Minimum direct gap, ionisation energy and electron affinity for a set of films with (11-20) faces that contain tellurium

Calculations with PBE, carried out in Quantum ESPRESSO 7.5, give the minimum direct gap, ionisation energy and electron affinity of the 8 films with (11-20) faces that contain tellurium listed below. The crystal structures had been relaxed beforehand with PBEsol.

```
crystal	crystal structure	film	minimum direct gap (eV)	ionisation energy (eV)	electron affinity (eV)
Mg2TeS(11-20)	–	9 Å, S at the surface	2.757	6.042	3.3
MgZnTe2(11-20)	P3m1	8.8 Å	2.299	5.572	3.3
Cd2TeSe(11-20)	P3m1	13.3 Å	1.165	5.361	4.2
CdTe(11-20)	wurtzite	9.2 Å	1.717	5.354	3.6
Al2TeC(11-20)	R3m	3.6 Å	1.608	4.983	3.5
Pb2TeS(11-20)	R-3m	4.4 Å	1.597	4.782	3.3
CaPbTe2(11-20)	–	9 Å, Te at the surface	1.710	4.679	3.2
LiSbTe2(11-20)	R-3m	8.5 Å	0.966	4.598	4.0
```

On the whole, a higher ionisation energy goes with a larger minimum direct gap in this table. An exception to the tendency is found in Cd2TeSe(11-20) and CaPbTe2(11-20), where the ionisation energy is higher for Cd2TeSe(11-20) (5.361 eV versus 4.679 eV) while the minimum direct gap of Cd2TeSe(11-20) is smaller (1.165 eV versus 1.710 eV). With 6.042 eV, Mg2TeS(11-20) shows the highest ionisation energy of the set, whereas LiSbTe2(11-20), at 4.598 eV, shows the lowest ionisation energy.